# Computed band gaps for crystals that contain scandium

For 11 crystals that contain scandium, the table gives the band gaps as LDA calculations in FLEUR yield them. All calculations start from structures that PBEsol had already relaxed. The mean atomic mass does not come from the calculations but follows directly from the formula.

| crystal | structure | band gap (eV) | mean atomic mass (u) |
|---|---|---|---|
| Sc5FeN6 | P-3m1 | 0.00 | 30.4 |
| LiSc2Co | Heusler | 0.00 | 38.9 |
| ScInN2 | I4_1/amd | 1.52 | 46.9 |
| YSc2InN4 | I-4m2 | 0.65 | 43.7 |
| ScGaInN3 | Cm | 1.42 | 45.3 |
| Sc5TiN6 | P-3m1 | 0.00 | 29.7 |
| ScAl3N4 | Pm-3m | 1.93 | 22.7 |
| YSc2In2N5 | Imm2 | 0.91 | 47.8 |
| ScGaN2 | C2/m | 1.09 | 35.7 |
| LiSc2Ir | Heusler | 0.00 | 72.3 |
| Sc3AlIn2N6 | P3m1 | 0.57 | 39.6 |

The mean atomic mass varies from crystal to crystal without any evident link to the band gap.